We start with 15 crystals of space group R-3. Their density, birefringence and refractive index were calculated with r2SCAN in the unnamed plane-wave code, and the table shows the results.

```
crystal,density (g/cm³),"birefringence, extraordinary less ordinary index",long-wavelength refractive index
RbAsF6,3.788,0.012,1.4
ScInF6,3.708,0.011,1.5
HfZnF6,5.127,0.009,1.5
ZrZnF6,3.784,0.008,1.5
Na2MgC2O6,2.774,-0.149,1.6
TiZnF6,3.653,0.015,1.6
CaZnC2O6,3.498,-0.200,1.7
ZnSiO3,5.241,0.025,1.9
MgSnO3,5.621,-0.089,1.9
KNbO3,3.933,-0.322,1.9
MgHfO3,7.266,-0.136,1.9
HfCdO3,8.567,-0.082,2.1
La2MgSiO6,6.399,-0.017,2.1
La2CdSiO6,6.928,-0.072,2.1
BaTiO3,5.383,-0.146,2.1
```

If you sort the table by density, you will find that a higher density generally means a higher refractive index. RbAsF6 and Na2MgC2O6 are an example that does not fit. Although the density of RbAsF6 is higher (3.788 g/cm³, versus 2.774 g/cm³ for Na2MgC2O6), its refractive index is lower (1.4, versus 1.6). The series TiZnF6 3.653 g/cm³, ZrZnF6 3.784 g/cm³, HfZnF6 5.127 g/cm³ shows a group trend: as the element that changes moves down its group, the density grows step by step.